## Comparing density and volume per atom across elemental crystals

Here we look at 10 elemental crystals. Their density and volume per atom were calculated with PBEsol+D3(BJ), using VASP 6.6.1, and are given in the table.

```json
[
  {"crystal": "Cu (Cmcm)", "density (g/cm³)": 9.3, "volume per atom (Å³)": 11.4},
  {"crystal": "Zn (fcc)", "density (g/cm³)": 8.1, "volume per atom (Å³)": 13.5},
  {"crystal": "Os (hcp)", "density (g/cm³)": 23.1, "volume per atom (Å³)": 13.7},
  {"crystal": "Ir (hcp)", "density (g/cm³)": 23.3, "volume per atom (Å³)": 13.7},
  {"crystal": "Ge (I4_1/amd)", "density (g/cm³)": 6.8, "volume per atom (Å³)": 17.7},
  {"crystal": "Hf (fcc)", "density (g/cm³)": 14.3, "volume per atom (Å³)": 20.7},
  {"crystal": "Se (P3_121)", "density (g/cm³)": 5.9, "volume per atom (Å³)": 22.4},
  {"crystal": "Sn (I4_1/amd)", "density (g/cm³)": 7.7, "volume per atom (Å³)": 25.8},
  {"crystal": "I (I4/mmm)", "density (g/cm³)": 6.2, "volume per atom (Å³)": 33.9},
  {"crystal": "I (Immm)", "density (g/cm³)": 6.1, "volume per atom (Å³)": 34.3}
]
```

Looking at the volume per atom, the two ends are I (Immm) (34.3 Å³) and Cu (11.4 Å³). Crystals with a higher density mostly have a smaller volume per atom.

One case that goes against this is Ir compared with Cu. With a density of 23.3 g/cm³ against 9.3 g/cm³, Ir has the higher density, but its volume per atom of 13.7 Å³ is larger than the 11.4 Å³ of Cu. Why is Ir denser than Cu when its atoms have more room? Its mean atomic mass of 192.22 u is larger than the 63.55 u of Cu, and that is enough to outweigh the larger volume per atom. Likewise, for Hf and Zn the density is higher for Hf (14.3 g/cm³ against 8.1 g/cm³), but the volume per atom does not go along with it: 20.7 Å³ for Hf is larger than 13.5 Å³ for Zn. Even though Hf has the larger volume per atom, it is denser than Zn. This is because its atoms are heavier on average, 178.49 u against 65.38 u, and density is mean atomic mass divided by volume per atom.